Work function, density of states near the Fermi level and mean nearest-neighbour distance for a set of films with (110) faces that contain copper

For 12 films with (110) faces that contain copper, the work function, density of states near the Fermi level and mean nearest-neighbour distance were calculated with PBE, using GPAW, and are given below.

```
crystal,crystal structure,film,work function (eV),DOS within 0.2 eV of the Fermi level (states/eV per atom),mean nearest-neighbour distance (Å)
YSc2Cu3(110),–,"7 Å, Sc at the surface",3.45,1.084,2.8281
YZr2Cu3(110),–,"7 Å, Zr at the surface",3.75,1.265,2.8263
YZn2Cu3(110),–,"7 Å, Zn at the surface",4.13,0.627,2.7053
Al2Cu(110),Immm,4.5 Å,4.27,0.522,2.6944
TiZn2Cu(110),–,"8 Å, Ti at the surface",4.54,1.073,2.6587
AlCu(110),P4/mmm,8.2 Å,4.44,0.383,2.5991
MnZn2Cu(110),P4/mmm,3.8 Å,4.18,0.675,2.5979
Al3Cu5Sn2(110),–,"10 Å, Sn at the surface",3.95,0.303,2.5921
ZnCu(110),–,"8 Å, Cu at the surface",4.58,0.365,2.5676
NiCu5(110),C2/m,9.8 Å,4.50,0.384,2.4959
NiCuRu(110),I4mm,9.1 Å,4.71,1.472,2.4896
Cu(110),fcc,3.9 Å,4.43,0.336,2.4800
```

Crystals with a larger mean nearest-neighbour distance mostly had a smaller work function. The tendency did not hold for Al2Cu(110) and Al3Cu5Sn2(110). Al2Cu(110) had a mean nearest-neighbour distance of 2.6944 Å and a work function of 4.27 eV, while Al3Cu5Sn2(110) had 2.5921 Å and 3.95 eV, so the larger mean nearest-neighbour distance came with the larger work function. The largest work function in the table, 4.71 eV, was found for NiCuRu(110). The smallest, 3.45 eV, was found for YSc2Cu3(110). Averaged over the 3 crystals that contain yttrium, the work function was 3.78 eV. For the rest it was 4.40 eV.